# Density, volume per atom and formation energy of crystals that contain silicon

For 6 crystals that contain silicon, the density, volume per atom and formation energy were calculated with PET-OMat-S+D3(BJ) in UPET and are given in the table. The mean atomic mass column is derived from the formula, not from the calculations.

```
crystal,structure,mean atomic mass (u),density (g/cm³),volume per atom (Å³),formation energy (eV/atom)
Si3N4,Fd-3m,20.0,4.03,8.27,-1.1924
TiSiGeN4,Cm,29.2,4.96,9.78,-0.8335
MgCdSi2P4,I-4,39.6,3.19,20.64,-0.3093
SiSe2,P3_121,62.0,4.20,24.53,-0.2998
ZnSiAs2,I-42d,60.8,4.72,21.39,-0.1419
SiSe2,rutile,62.0,4.91,20.95,-0.1133
```

A higher mean atomic mass mostly goes with a higher formation energy in this table. Compared with ZnSiAs2, SiSe2 (P3_121) goes against the tendency. Its mean atomic mass is higher (62.0 u against 60.8 u), but its formation energy is lower (-0.2998 eV/atom against -0.1419 eV/atom). The formation energy ranges from -1.1924 eV/atom for Si3N4 to -0.1133 eV/atom for SiSe2 (rutile).